**Crystals that contain caesium compared by band gaps**

We take 10 crystals that contain caesium and compare their band gaps, calculated with PBE using CP2K. The crystal structures were relaxed beforehand with PBEsol, a different method from the one used here. Unlike the other columns, the mean atomic mass is fixed by the formula rather than calculated. Keep in mind that PBE usually gives band gaps below the measured ones.

| crystal | structure | band gap (eV) | mean atomic mass (u) |
|---|---|---|---|
| CsCrF3 | C2/m | 0.906 | 48 |
| CsTeO4 | I4_1/amd | 0.000 | 54 |
| Cs2LiSbCl6 | P4/mmm | 0.972 | 61 |
| Cs2YAgCl6 | Fm-3m | 3.859 | 68 |
| Cs2InAuCl6 | P4/mmm | 0.000 | 79 |
| Cs2InAuBr6 | P4/mmm | 0.000 | 106 |
| Cs2Te3 | Cmc2_1 | 0.522 | 130 |
| Cs2InAuI6 | P4/mmm | 0.000 | 134 |
| Cs2HgSe | P4/mmm | 0.000 | 136 |
| Cs2HgSe | Heusler | 1.714 | 136 |

For the 3 crystals that contain chlorine, the mean band gap comes to 1.610 eV. The others average 0.449 eV. Sorting by band gap does not put the mean atomic mass in any recognisable order.